**Mean nearest-neighbour distance and surface energy of films with (10-10) faces**

The table below gives the mean nearest-neighbour distance and surface energy of 16 films with (10-10) faces, calculated with PET-OMAD-S in UPET.

| crystal | crystal structure | film | mean nearest-neighbour distance (Å) | surface energy (J/m²) |
|---|---|---|---|---|
| Pb2SeS(10-10) | R-3m | 4.9 Å | 2.7763 | 0.32 |
| GaSb(10-10) | wurtzite | 7.5 Å | 2.6056 | 0.45 |
| InAs(10-10) | wurtzite | 3.7 Å | 2.6005 | 0.43 |
| CdSe(10-10) | wurtzite | 14.9 Å | 2.5970 | 0.30 |
| ZnTe(10-10) | wurtzite | 15.1 Å | 2.5953 | 0.28 |
| Pt2Ge(10-10) | P-62m | 5.9 Å | 2.5189 | 1.55 |
| NaS(10-10) | P-62m | 17.5 Å | 2.4745 | 0.47 |
| TaCo2(10-10) | P6_3/mmc | 12.2 Å | 2.4289 | 2.84 |
| GaAs(10-10) | wurtzite | 13.8 Å | 2.4277 | 0.56 |
| GaP(10-10) | wurtzite | 13.5 Å | 2.3217 | 0.76 |
| CoS(10-10) | NiAs type | 5.7 Å | 2.2077 | 0.44 |
| MoN(10-10) | P6_3/mmc | 12.4 Å | 2.1164 | 1.85 |
| MnBe2(10-10) | P6_3/mmc | 7.1 Å | 2.0903 | 3.32 |
| VMoN2(10-10) | P-3m1 | 7.2 Å | 2.0098 | 2.11 |
| MgO(10-10) | wurtzite | 8.6 Å | 1.9232 | 1.40 |
| AlN(10-10) | wurtzite | 10.8 Å | 1.8418 | 2.26 |

There is a general tendency for the surface energy to be lower where the mean nearest-neighbour distance is larger, although the pattern is not strict. An exception is Pt2Ge(10-10) compared with CoS(10-10): although the mean nearest-neighbour distance of Pt2Ge(10-10) is larger (2.5189 Å against 2.2077 Å), its surface energy is higher (1.55 J/m² against 0.44 J/m²). In the same way, although the mean nearest-neighbour distance of TaCo2(10-10) (2.4289 Å) is larger than that of MgO(10-10) (1.9232 Å), the surface energy of TaCo2(10-10) (2.84 J/m²) is higher than that of MgO(10-10) (1.40 J/m²). Although the mean nearest-neighbour distance of MoN(10-10) (2.1164 Å) is close to that of MnBe2(10-10) (2.0903 Å), their surface energies differ markedly: 1.85 J/m² against 3.32 J/m². The 3 crystals that contain nitrogen have a mean surface energy of 2.07 J/m², against 1.01 J/m² for the rest.